**Calculated density of states near the Fermi level, net spin moment per atom and degree of spin polarisation near the Fermi level for crystals of space group Fm-3m**

For 8 crystals of space group Fm-3m, density of states near the Fermi level, net spin moment per atom and degree of spin polarisation near the Fermi level were calculated with r2SCAN+rVV10, using VASP 6.6.1. The results are collected below. The calculations start from structures that had already been relaxed with PBEsol.

| crystal | DOS within 0.2 eV of the Fermi level (states/eV per atom) | net moment per atom (μB) | degree of spin polarisation (%) |
|---|---|---|---|
| Sr2FeMoSe6 | 0.698 | 0.6 | 9.6 |
| FeW3 | 0.524 | 0.5 | 19.0 |
| La2AlFeS6 | 0.452 | 0.4 | 24.5 |
| Fe3Sn | 0.802 | 1.8 | 57.6 |
| GaFe3 | 0.920 | 1.8 | 62.4 |
| V2SnPbO6 | 0.309 | 0.2 | 99.6 |
| Cs2LiMnF6 | 0.481 | 0.4 | 100.0 |
| K2LiMnF6 | 0.445 | 0.4 | 100.0 |

For most crystals, the higher the density of states near the Fermi level, the larger the net spin moment per atom.